The table below lists the outward shift of the neighbours and maximum shift of a host atom of 9 point defects in crystals that contain tungsten, calculated with SevenNet-0 in SevenNet 0.13.0.

| crystal | crystal structure | defect | mean outward shift of neighbours (Å) | max. shift of a host atom (Å) |
|---|---|---|---|---|
| NbIr2WO8 | Cmmm | Ir vacancy, cell of 23 atoms | 0.22 | 0.350 |
| ReWO6 | P4/mmm | Re vacancy, cell of 31 atoms | 0.06 | 0.164 |
| TaWN2 | P-6m2 | W vacancy, −1.2% biaxial strain in the (0001) plane, cell of 35 atoms | 0.02 | 0.393 |
| ZrHfW4 | F-43m | Zr-on-Hf antisite, cell of 24 atoms | 0.01 | 0.011 |
| WB | I4_1/amd | B vacancy, cell of 31 atoms | 0.01 | 0.068 |
| WMoN2 | P6_3/mmc | Mo-on-W antisite, +0.75% biaxial strain in the (0001) plane, cell of 32 atoms | 0.00 | 0.056 |
| Nb3WSi8 | Immm | Si vacancy (site 1 of 3), cell of 35 atoms | -0.05 | 0.271 |
| NbAl6W | P4/mmm | Al vacancy (next to 8 Al, 2 Nb and 2 W), cell of 31 atoms | -0.05 | 0.240 |
| Nb2W2AsP3 | Fmm2 | W-on-Nb antisite, cell of 24 atoms | -0.06 | 0.179 |

In this table, the maximum shift of a host atom and the outward shift of the neighbours show no clear relation. The mean maximum shift of a host atom is 0.260 Å among the 4 crystals that contain niobium and 0.138 Å among all others.